Below are calculated values of the Fermi velocity and density of states near the Fermi level for 11 crystals that contain cadmium, obtained with LDA in Elk. Before the calculations, the structures were relaxed with a different method, PBE. The mean atomic mass listed in the table is taken from the formula rather than from the calculations.

```
crystal            mean atomic mass (u)  mean Fermi velocity (×10⁵ m/s)  DOS within 0.2 eV of the Fermi level (states/eV per atom)
MgCd (CsCl type)                   68.4                            13.2                                                        0.4
Li2CdPb (Heusler)                  83.4                            10.5                                                        0.3
ScCd (CsCl type)                   78.7                             3.2                                                        1.1
SrCd (CsCl type)                  100.0                             5.6                                                        0.7
MnCd (CsCl type)                   83.7                             3.4                                                        1.0
BaCd (CsCl type)                  124.9                             6.0                                                        0.8
Cd2CuAg (P4/mmm)                   99.1                            11.9                                                        0.3
CaCd (CsCl type)                   76.2                             6.7                                                        0.7
CdSnSeS (P4/mmm)                   85.5                             7.2                                                        0.2
YCd2 (P6/mmm)                     104.6                             5.3                                                        0.7
CdTe (rock salt)                  120.0                             5.5                                                        0.5
```

- MgCd stands out with the highest Fermi velocity, 13.2 ×10⁵ m/s, whereas the lowest value, 3.2 ×10⁵ m/s, is found for ScCd.
- As a rule, though not in every case, the crystals with a higher density of states near the Fermi level are those with a lower Fermi velocity.
- MgCd and CdSnSeS go against this tendency: with a density of states near the Fermi level of 0.4 states/eV per atom, MgCd exceeds CdSnSeS (0.2 states/eV per atom) in this respect, yet its Fermi velocity, 13.2 ×10⁵ m/s, is higher than that of CdSnSeS, 7.2 ×10⁵ m/s.
- Along MgCd 13.2 ×10⁵ m/s, CaCd 6.7 ×10⁵ m/s, SrCd 5.6 ×10⁵ m/s, BaCd 6.0 ×10⁵ m/s, with only one element changing down its group, the Fermi velocity shows no monotonic trend.